Computed formation energy, band gap, density and lattice parameter a for crystals of space group I-4m2 that contain selenium

Using HSE06 in VASP 6.6.1, we calculated the formation energy, band gap, density and lattice parameter a of 10 crystals of space group I-4m2 that contain selenium, and the results are listed below.

| crystal | formation energy (eV/atom) | band gap (eV) | density (g/cm³) | a (Å) |
|---|---|---|---|---|
| In2CuBiSe2 | -0.35 | 0.0 | 6.30 | 4.40 |
| In2CuSbSe2 | -0.42 | 0.3 | 5.65 | 4.35 |
| In2AgAsSe2 | -0.49 | 0.6 | 5.57 | 4.27 |
| In2CuAsSe2 | -0.51 | 0.5 | 5.61 | 4.21 |
| Al2AgAsSe2 | -0.71 | 1.9 | 4.52 | 3.98 |
| Zn4CdSe3S2 | -0.85 | 2.3 | 4.90 | 4.00 |
| Be4CdSe3S2 | -0.91 | 3.0 | 4.19 | 3.64 |
| Mg3Hg2Se5 | -0.97 | 1.4 | 5.24 | 4.29 |
| Sc2AgAsSe2 | -1.15 | 1.9 | 4.25 | 4.32 |
| Mg4CdSe3S2 | -1.33 | 3.0 | 3.36 | 4.16 |

Crystals with a larger lattice parameter a tend to have a smaller band gap, though there are exceptions. Exceptions exist. Take Sc2AgAsSe2: its lattice parameter a, 4.32 Å, is larger than that of In2CuAsSe2, 4.21 Å. Yet its band gap, 1.9 eV, is larger than that of In2CuAsSe2, 0.5 eV. The largest lattice parameter a in the table belongs to In2CuBiSe2 (4.40 Å). The smallest lattice parameter a belongs to Be4CdSe3S2 (3.64 Å). A similar lattice parameter a does not guarantee a similar band gap. For In2CuSbSe2 the values are 4.35 Å and 0.3 eV, for Sc2AgAsSe2 they are 4.32 Å and 1.9 eV.

These calculations do not tell us whether all of these crystals can actually be made, and some of them exist only on paper.